Here is a table of 12 crystals that contain boron with their volume per atom, minimum direct gap, effective hole mass and formation energy, all calculated with r2SCAN in VASP 6.6.1.

| crystal | volume per atom (Å³) | minimum direct gap (eV) | hole mass (mₑ) | formation energy (eV/atom) |
|---|---|---|---|---|
| AlB3As2N2 (Cm) | 10.98 | 0.4 | 0.3 | −0.264 |
| In2BN3 (P3m1) | 12.43 | 0.5 | 0.3 | 0.095 |
| Y2In3BN6 (Cm) | 14.56 | 1.1 | 1.2 | −0.595 |
| Ga2BP3 (P3m1) | 17.34 | 1.2 | 0.2 | −0.281 |
| B5Sb2P3 (R3m) | 14.18 | 1.5 | 0.3 | 0.002 |
| B2CS (I-42d) | 8.82 | 1.6 | 0.3 | −0.262 |
| Zn2AgBO4 (I-42m) | 10.43 | 1.8 | 1.4 | −1.661 |
| B5SbAs4 (R3m) | 14.60 | 1.9 | 0.3 | 0.028 |
| Sc3Al3Ga5BN12 (P31m) | 11.37 | 2.7 | 0.8 | −1.137 |
| YBO3 (cubic perovskite) | 8.30 | 4.0 | 0.7 | −2.533 |
| NaBBr4 (Cmcm) | 30.29 | 4.9 | 2.3 | −1.076 |
| AlBO3 (R-3c) | 7.90 | 7.0 | 1.3 | −3.002 |

The minimum direct gap and the formation energy broadly run in opposite directions here. A larger minimum direct gap usually means a lower formation energy, though not in every case. B5SbAs4 and Y2In3BN6 are a case where the trend breaks. Although B5SbAs4 has the larger minimum direct gap, at 1.9 eV versus 1.1 eV, its formation energy is higher, at 0.028 eV/atom versus −0.595 eV/atom. Among the crystals, 3 contain oxygen. Their average minimum direct gap is 4.3 eV, against 1.8 eV for the rest of the table. Of all the entries, AlBO3 comes out with the largest minimum direct gap (7.0 eV) and AlB3As2N2 with the smallest (0.4 eV).